Net spin moment per atom and volume per atom of crystals that contain aluminium

Calculated data: net spin moment per atom and volume per atom of 6 crystals that contain aluminium. Method: PBEsol+U. Program: VASP. Unlike the other columns, the mean atomic mass is derived from the formula.

```
crystal	net moment per atom (μB)	volume per atom (Å³)	mean atomic mass (u)
LuTiAl2O6 (P4/mmm)	0.10	9.5	37
VAlS3 (R32)	0.40	17.4	35
MnAl (CsCl type)	0.92	12.4	41
VAlSe3 (R32)	0.40	20.5	63
AlFeO3 (R32)	0.00	9.2	26
MnAlCdAgO4 (I-4)	0.63	13.6	46
```

There is a tendency here. Crystals with a higher mean atomic mass usually have a larger volume per atom. MnAl goes against this: its mean atomic mass is higher than that of VAlS3 (41 u against 35 u), yet its volume per atom is smaller (12.4 Å³ against 17.4 Å³). Crystals that contain oxygen number 3. On average their volume per atom is 10.8 Å³. For the remaining crystals it is 16.8 Å³. Volume per atom ranges from 9.2 Å³ for AlFeO3 to 20.5 Å³ for VAlSe3.